## The volume per atom, minimum direct gap and density of crystals of space group Cmmm

This table holds calculated values, not measured ones: the volume per atom, minimum direct gap and density of 10 crystals of space group Cmmm, obtained with PBEsol in VASP. The mean atomic mass is not a result of the calculations. It follows from the formula.

| crystal | volume per atom (Å³) | mean atomic mass (u) | minimum direct gap (eV) | density (g/cm³) |
|---|---|---|---|---|
| ZrHfS4 | 22.3 | 66.3 | 0.25 | 4.934 |
| NbAsO4 | 11.9 | 38.6 | 0.56 | 5.407 |
| Mg5ZnS6 | 17.1 | 31.6 | 1.60 | 3.067 |
| RbKAl2F8 | 13.5 | 27.5 | 7.13 | 3.400 |
| Ca2OF2 | 14.4 | 26.8 | 3.29 | 3.102 |
| Y3GaN4 | 13.3 | 49.1 | 0.52 | 6.115 |
| Li2YTe2F | 26.1 | 62.8 | 0.90 | 3.992 |
| Ba2SrHf3O9 | 14.1 | 69.4 | 3.77 | 8.156 |
| HfSnO4 | 12.3 | 60.2 | 2.29 | 8.122 |
| ZnCdH2F2 | 11.6 | 36.3 | 1.17 | 5.200 |

A higher mean atomic mass usually goes with a higher density here. ZrHfS4 and Y3GaN4 go against this: with 66.3 u against 49.1 u, ZrHfS4 has the higher mean atomic mass, while its density (4.934 g/cm³) is lower than that of Y3GaN4 (6.115 g/cm³). The volume per atom explains why ZrHfS4 is less dense than Y3GaN4 despite its heavier atoms. It is 22.3 Å³ for ZrHfS4 but only 13.3 Å³ for Y3GaN4. The 3 crystals that contain hafnium have a mean density of 7.071 g/cm³, the others one of 4.326 g/cm³.